# Computed shear modulus, formation energy and Debye temperature of selected crystals that contain cadmium

9 crystals that contain cadmium are listed below with their shear modulus, formation energy and Debye temperature. All values were calculated with PBEsol in the unnamed plane-wave code.

| crystal | structure | shear modulus (GPa) | formation energy (eV/atom) | elastic Debye temperature (K) |
|---|---|---|---|---|
| Mg4ZnCdO6 | Pm | 88.9 | -2.211 | 639.78 |
| Zn5Cd2S7 | R3m | 27.5 | -0.752 | 302.34 |
| MgZnCd2Te2Se2 | P1 | 16.4 | -0.612 | 192.92 |
| Mg2ZnCdTe4 | P3m1 | 13.4 | -0.589 | 176.79 |
| ZnCdHgS3 | Imm2 | 20.8 | -0.541 | 224.95 |
| CdSn4Se5 | I4/m | 25.4 | -0.445 | 225.46 |
| AlGa2Cd3Sb3Te3 | Cm | 21.3 | -0.224 | 206.92 |
| CdAg2SnTe3S | Cm | 13.7 | -0.191 | 163.68 |
| Cd2Ge2AsP3 | C2 | 34.9 | -0.086 | 312.28 |

Mg2ZnCdTe4 sits at the bottom in shear modulus with 13.4 GPa. Mg4ZnCdO6 sits at the top with 88.9 GPa. Where the Debye temperature is higher, the shear modulus is usually higher too. Mg2ZnCdTe4 has a higher Debye temperature than CdAg2SnTe3S (176.79 K against 163.68 K). Its shear modulus is nevertheless lower: 13.4 GPa against 13.7 GPa. Averaged over the 4 crystals that contain tellurium, the shear modulus is 16.2 GPa. Averaged over the others, it is 39.5 GPa.